**How crystals of space group R3c compare in Debye temperature and minimum optical phonon frequency**

Here are 14 crystals of space group R3c with their Debye temperature and minimum optical phonon frequency. Every value comes from a MACE-MPA-0 calculation run in MACE 0.3.16.

```
crystal	elastic Debye temperature (K)	min. optical phonon at Γ (cm⁻¹)
AlGaO3	748	185.30
MnGeO3	554	138.16
CuSnO3	355	108.58
AlInS3	347	79.67
CdSnO3	433	89.24
CrFeO3	558	147.71
ZrCdO3	434	82.50
AlInO3	590	139.51
ScInO3	517	135.21
LuYO3	425	123.55
TiInO3	430	97.01
VGaO3	544	138.32
NaNbO3	437	99.60
AlInSe3	232	54.20
```

AlGaO3 has the highest Debye temperature in the table, at 748 K, and AlInSe3 the lowest, at 232 K. Here Debye temperature and minimum optical phonon frequency go hand in hand. Where the Debye temperature is higher, the minimum optical phonon frequency is usually higher too. The trend does not hold for ZrCdO3 and CuSnO3. With 434 K against 355 K, ZrCdO3 is the one whose Debye temperature is higher, but its minimum optical phonon frequency is lower (82.50 cm⁻¹ against 108.58 cm⁻¹). Down the group, the Debye temperature drops steadily: AlInO3 590 K, AlInS3 347 K, AlInSe3 232 K.